I calculated the density, volume per atom and minimum direct gap of 8 crystals that contain gallium with PW91 in Quantum ESPRESSO. The results are in the table.

| crystal | structure | density (g/cm³) | volume per atom (Å³) | minimum direct gap (eV) |
|---|---|---|---|---|
| AgGaS2 | I-42d | 4.542 | 22.1 | 0.9 |
| GaInP2 | P3m1 | 4.338 | 23.6 | 0.5 |
| GaN | wurtzite | 5.929 | 11.7 | 1.7 |
| Ga2AsP | P-4m2 | 4.586 | 22.2 | 0.8 |
| AgGaS2 | R3m | 5.118 | 19.6 | 0.8 |
| GaInN2 | R-3m | 7.788 | 11.3 | 0.5 |
| Sc2GaInN4 | Pmm2 | 5.983 | 11.5 | 1.7 |
| GaInN2 | P3m1 | 6.389 | 13.8 | 0.2 |

GaInN2 (R-3m) has the highest density in the table (7.788 g/cm³). The lowest density belongs to GaInP2 (4.338 g/cm³). On the whole, the volume per atom is smaller where the density is higher. Not every pair follows the tendency. Ga2AsP has a higher density than AgGaS2 (I-42d) (4.586 g/cm³ against 4.542 g/cm³), yet its volume per atom of 22.2 Å³ is larger than the 22.1 Å³ of AgGaS2 (I-42d). With PW91, volumes usually come out slightly too large and densities slightly too low.